**Point defects in crystals that contain iron: maximum atomic spin moment and density of states near the Fermi level**

Listed below are 12 point defects in crystals that contain iron. For each, the maximum atomic spin moment and density of states near the Fermi level were calculated with LDA, using VASP. Atomic positions and cells were relaxed beforehand with r2SCAN.

| crystal | crystal structure | defect | max. spin moment of an atom (μB) | DOS within 0.4 eV of the Fermi level (states/eV per atom) |
|---|---|---|---|---|
| AlFeCo2 | Heusler | Ir-doped, cell of 32 atoms | 2.65 | 0.71 |
| MnAl2FeRh4 | P4/mmm | Ag-doped, cell of 32 atoms | 3.50 | 0.66 |
| GaFeCo2 | Heusler | Ir-doped, cell of 32 atoms | 2.69 | 0.76 |
| FeNi3 | Cu3Au type | Hf-doped, cell of 32 atoms | 2.81 | 0.99 |
| GaFe3 | Cu3Au type | Sn-doped, cell of 32 atoms | 2.29 | 0.80 |
| Al3Fe5 | Im-3m | Fe vacancy (next to 8 Fe), cell of 31 atoms | 2.32 | 1.07 |
| AlFe3 | Fm-3m | Ge-doped, cell of 32 atoms | 2.35 | 1.12 |
| AlFe | CsCl type | Ru-doped, cell of 32 atoms | 0.82 | 1.25 |
| FeCo2Si | Heusler | Pt-doped, cell of 32 atoms | 2.58 | 1.25 |
| Fe3Ge | P6_3/mmc | 8.33% Ni | 2.10 | 1.02 |
| ThFe2 | cubic Laves | 25% Hf | 1.75 | 1.36 |
| Fe | fcc | far pair of Al dopants, cell of 27 atoms | 2.29 | 1.61 |

As a rule, a larger maximum atomic spin moment comes with a lower density of states near the Fermi level. The trend is clear but not strict. Pt-doped FeCo2Si and Sn-doped GaFe3 form an exception. The maximum atomic spin moment of Pt-doped FeCo2Si is 2.58 μB, against 2.29 μB for Sn-doped GaFe3. The density of states near the Fermi level of Pt-doped FeCo2Si is 1.25 states/eV per atom, which is higher than the 0.80 states/eV per atom of Sn-doped GaFe3. Likewise, Fe (far pair of Al dopants) runs against the tendency when compared with Ru-doped AlFe. Its maximum atomic spin moment of 2.29 μB is larger than the 0.82 μB of Ru-doped AlFe. Its density of states near the Fermi level of 1.61 states/eV per atom is higher than the 1.25 states/eV per atom of Ru-doped AlFe. Fe (far pair of Al dopants) has the highest density of states near the Fermi level, with 1.61 states/eV per atom. Ag-doped MnAl2FeRh4 has the lowest, with 0.66 states/eV per atom.